All 19 crystals of the CsCl type in the table were run through UPET with PET-OMAD-S to obtain their elastic constant C11 and volume per atom.

```
crystal  C11 (GPa)  volume per atom (Å³)
GaNi         155.9                 11.89
VMo          340.1                 14.00
CaHg          60.5                 25.71
LaZn          45.1                 24.86
GaRu         296.9                 13.34
LuRu         218.5                 17.76
TiMo         211.4                 15.28
TiBe         178.3                 12.28
SrCd          43.8                 31.21
TiNb         117.7                 16.76
AlPt         167.7                 14.32
LaTl          33.3                 29.79
LaAg          59.0                 26.70
RbBr          36.1                 33.80
CaTl          42.8                 28.00
AlCu         112.1                 12.90
NbCu         120.3                 14.76
RuGe         378.2                 13.46
InAg          54.4                 20.09
```

There is a general tendency for a higher elastic constant C11 to come with a smaller volume per atom. Compared with AlCu, LuRu has a higher elastic constant C11, 218.5 GPa against 112.1 GPa, and nevertheless a larger volume per atom, 17.76 Å³ against 12.90 Å³.

One more exception: VMo has a higher elastic constant C11 than GaNi (340.1 GPa against 155.9 GPa), and yet its volume per atom of 14.00 Å³ is larger than GaNi's 11.89 Å³. Mean elastic constant C11: 297.9 GPa for the 3 crystals that contain ruthenium, 111.2 GPa for all others. At the top of the range sits RuGe, with an elastic constant C11 of 378.2 GPa. LaTl is at the bottom with 33.3 GPa.